# The maximum zone-centre phonon frequency without LO shift, basal-plane product of resistivity and mean free path and formation energy of crystals of space group P3m1

This table collects calculated values of maximum zone-centre phonon frequency without LO shift, basal-plane product of resistivity and mean free path and formation energy for 20 crystals of space group P3m1. The calculations used PBE as implemented in VASP.

| crystal | max. phonon at Γ, no LO shift (cm⁻¹) | basal-plane product of resistivity and mean free path (×10⁻¹⁶ Ω m²) | formation energy (eV/atom) |
|---|---|---|---|
| Ag2AuSb | 148 | 9.0 | 0.1177 |
| CoNiPd | 262 | 5.2 | 0.0714 |
| In3CoCu | 194 | 14.6 | 0.0146 |
| CdAg2Au | 153 | 9.7 | -0.0360 |
| TaNbSi | 414 | 12.0 | -0.0413 |
| CuAuSnBi | 179 | 9.3 | -0.0462 |
| NiAuSnBi | 182 | 9.9 | -0.1241 |
| InCuAuSn | 192 | 9.6 | -0.1261 |
| AlNiCu | 332 | 9.3 | -0.1555 |
| TiAl2Co | 332 | 19.8 | -0.1601 |
| NiAuSnSb | 196 | 9.9 | -0.2077 |
| Al3NiAg | 357 | 14.3 | -0.3049 |
| Al3NiCu | 373 | 13.2 | -0.4268 |
| HfMoC | 612 | 20.2 | -0.4686 |
| TiMoC | 647 | 21.5 | -0.4969 |
| TaNbC | 630 | 26.8 | -0.6046 |
| AlMoN2 | 722 | 11.6 | -0.6295 |
| ZrWN | 538 | 13.9 | -0.6345 |
| TaNbN | 534 | 10.6 | -0.8328 |
| Al3PN2 | 689 | 40.2 | -0.8389 |

The basal-plane product of resistivity and mean free path is largest for Al3PN2 (40.2 ×10⁻¹⁶ Ω m²). It is smallest for CoNiPd (5.2 ×10⁻¹⁶ Ω m²). As a rule, a higher maximum zone-centre phonon frequency without LO shift goes with a larger basal-plane product of resistivity and mean free path, though the rule need not hold for every pair. The tendency does not hold for AlMoN2 and TiAl2Co. Although the maximum zone-centre phonon frequency without LO shift is higher for AlMoN2, at 722 cm⁻¹ compared with 332 cm⁻¹, its basal-plane product of resistivity and mean free path of 11.6 ×10⁻¹⁶ Ω m² is smaller than the 19.8 ×10⁻¹⁶ Ω m² of TiAl2Co. For the 3 crystals that contain carbon, the mean basal-plane product of resistivity and mean free path is 22.8 ×10⁻¹⁶ Ω m². It is 13.1 ×10⁻¹⁶ Ω m² for all other crystals.

Calculations of this kind do not show whether all of these crystals can be made. Some of them exist only on paper.